Formation energy and elastic constant C44 in a set of crystals of space group P3m1

The following table contains calculated values: the formation energy and elastic constant C44 of 10 crystals of space group P3m1, obtained with SevenNet-0 in SevenNet.

| crystal | formation energy (eV/atom) | C44 (GPa) |
|---|---|---|
| LaScO3 | -3.38 | 42 |
| Hg2SeS | -0.16 | 9 |
| LuYO3 | -3.58 | 74 |
| In2Co2NiAu | 0.09 | 11 |
| In2NiAgPd | -0.23 | 19 |
| YAlIn2N4 | -0.58 | 33 |
| MnFe2Pt | 0.11 | 32 |
| ScAlInN3 | -0.86 | 77 |
| CoNiPt | 0.05 | 68 |
| ZrWN | -0.65 | 69 |

As the formation energy increases, the elastic constant C44 mostly decreases. Not every pair follows this pattern. For MnFe2Pt the formation energy is 0.11 eV/atom and for Hg2SeS it is -0.16 eV/atom, so MnFe2Pt has the higher formation energy, yet the elastic constant C44 of MnFe2Pt, 32 GPa, is higher than the 9 GPa of Hg2SeS. The highest formation energy is found for MnFe2Pt and the lowest for LuYO3.